## Crystals that contain tin: maximum zone-centre phonon frequency without LO shift and minimum optical phonon frequency

For this exercise I calculated the maximum zone-centre phonon frequency without LO shift and minimum optical phonon frequency of 15 crystals that contain tin with PET-OMAD-S, running UPET 0.3.1, and collected the results in the table below. I did not calculate the mean atomic mass. It comes directly from the chemical formula.

```json
[
  {"crystal": "GeSnO4", "structure": "I-4m2", "max. phonon at Γ, no LO shift (cm⁻¹)": 783, "mean atomic mass (u)": 42.6, "min. optical phonon at Γ (cm⁻¹)": 144.66},
  {"crystal": "Si6GeSn", "structure": "R3m", "max. phonon at Γ, no LO shift (cm⁻¹)": 474, "mean atomic mass (u)": 45.0, "min. optical phonon at Γ (cm⁻¹)": 76.48},
  {"crystal": "Ag2PdSn", "structure": "Pmmn", "max. phonon at Γ, no LO shift (cm⁻¹)": 180, "mean atomic mass (u)": 110.2, "min. optical phonon at Γ (cm⁻¹)": 54.72},
  {"crystal": "SrSn", "structure": "Cmcm", "max. phonon at Γ, no LO shift (cm⁻¹)": 151, "mean atomic mass (u)": 103.2, "min. optical phonon at Γ (cm⁻¹)": 54.29},
  {"crystal": "SiSn", "structure": "I-4m2", "max. phonon at Γ, no LO shift (cm⁻¹)": 414, "mean atomic mass (u)": 73.4, "min. optical phonon at Γ (cm⁻¹)": 44.18},
  {"crystal": "Ga2CdSnSb4", "structure": "Cm", "max. phonon at Γ, no LO shift (cm⁻¹)": 204, "mean atomic mass (u)": 107.2, "min. optical phonon at Γ (cm⁻¹)": 30.59},
  {"crystal": "Ge2Sn5C3", "structure": "R3m", "max. phonon at Γ, no LO shift (cm⁻¹)": 609, "mean atomic mass (u)": 77.5, "min. optical phonon at Γ (cm⁻¹)": 21.51},
  {"crystal": "HfGeSn2As4", "structure": "Cm", "max. phonon at Γ, no LO shift (cm⁻¹)": 273, "mean atomic mass (u)": 98.5, "min. optical phonon at Γ (cm⁻¹)": -54.48},
  {"crystal": "SnPbO3", "structure": "P4mm", "max. phonon at Γ, no LO shift (cm⁻¹)": 633, "mean atomic mass (u)": 74.8, "min. optical phonon at Γ (cm⁻¹)": -63.55},
  {"crystal": "Sn3Sb2Te6", "structure": "C2/m", "max. phonon at Γ, no LO shift (cm⁻¹)": 123, "mean atomic mass (u)": 124.1, "min. optical phonon at Γ (cm⁻¹)": -65.74},
  {"crystal": "Nb3Ge2SnC2", "structure": "P3m1", "max. phonon at Γ, no LO shift (cm⁻¹)": 664, "mean atomic mass (u)": 70.8, "min. optical phonon at Γ (cm⁻¹)": -69.60},
  {"crystal": "SiSnSe", "structure": "P4/nmm", "max. phonon at Γ, no LO shift (cm⁻¹)": 284, "mean atomic mass (u)": 75.3, "min. optical phonon at Γ (cm⁻¹)": -89.27},
  {"crystal": "SnBiSbS4", "structure": "I-4m2", "max. phonon at Γ, no LO shift (cm⁻¹)": 220, "mean atomic mass (u)": 82.5, "min. optical phonon at Γ (cm⁻¹)": -98.63},
  {"crystal": "HfSn3Se8", "structure": "Pm-3m", "max. phonon at Γ, no LO shift (cm⁻¹)": 158, "mean atomic mass (u)": 97.2, "min. optical phonon at Γ (cm⁻¹)": -109.82},
  {"crystal": "GeSn2C2", "structure": "Imm2", "max. phonon at Γ, no LO shift (cm⁻¹)": 790, "mean atomic mass (u)": 66.8, "min. optical phonon at Γ (cm⁻¹)": -285.10}
]
```

Among these crystals, knowing the mean atomic mass tells me little about the minimum optical phonon frequency. The highest minimum optical phonon frequency in the table belongs to GeSnO4 (144.66 cm⁻¹), the lowest to GeSn2C2 (−285.10 cm⁻¹). I split the table into the 3 crystals that contain carbon and the remaining ones. Their mean minimum optical phonon frequencies are −111.06 cm⁻¹ and −6.38 cm⁻¹.

Imaginary phonon frequencies appear in the table as negative values. Whenever one turns up, we can conclude that the structure is not stable in this form.